## Computed minimum direct gaps for a set of crystals of three elements

The table below lists the minimum direct gaps of 8 crystals of three elements, as calculated with PBE0@PBE in GPAW. The geometries were taken from an earlier relaxation with rev-vdW-DF2. The mean atomic mass listed for each crystal is fixed by its formula rather than computed.

```
crystal   structure  minimum direct gap (eV)  mean atomic mass (u)
SrGeS2       Pmc2_1                    1.901                 56.09
Ge2SeS       Pmn2_1                    2.378                 64.07
CdPSe3          R-3                    2.892                 76.06
WSeS            R3m                    2.946                 98.29
Ge3Sn5O8         Cm                    3.144                 58.71
CdPb2I6        P3m1                    3.496                143.13
AlTlBr4        C2/m                    4.830                 91.83
AlB3N4         Pmm2                    5.413                 14.43
```

Within this set, the mean atomic mass cannot be inferred from the minimum direct gap in any clear way. The minimum direct gaps range from 1.901 eV for SrGeS2 to 5.413 eV for AlB3N4.